## Computed mean nearest-neighbour distance, density and formation energy of selected crystals of space group F-43m

For 9 crystals of space group F-43m, the mean nearest-neighbour distance, density and formation energy given here were calculated with SevenNet-0, using SevenNet 0.13.0. No calculation enters the mean atomic mass, which is determined by the formula of each crystal.

| crystal | mean nearest-neighbour distance (Å) | density (g/cm³) | mean atomic mass (u) | formation energy (eV/atom) |
|---|---|---|---|---|
| ZrHfW4 | 2.8583 | 14.915 | 167.5 | -0.2751 |
| ZrVMnOs | 2.7108 | 10.486 | 96.8 | -0.1920 |
| TaMnAlCo | 2.5881 | 10.010 | 80.5 | -0.4323 |
| BaSrZrSnO6 | 2.2593 | 6.007 | 53.1 | -2.7608 |
| SrDyMgSbO6 | 2.1906 | 5.677 | 49.2 | -2.3149 |
| NaSrHfNbO6 | 2.1898 | 5.849 | 47.8 | -2.9230 |
| BaCaZrTiO6 | 2.1733 | 5.025 | 41.2 | -3.1414 |
| MgGa4CdO8 | 2.0328 | 5.657 | 38.8 | -1.9043 |
| ZrSiO4 | 1.6908 | 2.115 | 30.6 | -3.0041 |

The density and the formation energy tend to increase together: where the density is higher, the formation energy is mostly higher too. BaSrZrSnO6 and MgGa4CdO8 illustrate that the relation is not strict: BaSrZrSnO6 has the higher density of the two (6.007 g/cm³ against 5.657 g/cm³), yet the lower formation energy (-2.7608 eV/atom against -1.9043 eV/atom). With -0.1920 eV/atom, ZrVMnOs shows the highest formation energy of the set, while BaCaZrTiO6, with -3.1414 eV/atom, shows the lowest. Separating the 6 crystals that contain oxygen from the others gives mean formation energy values of -2.6747 eV/atom and -0.2998 eV/atom respectively.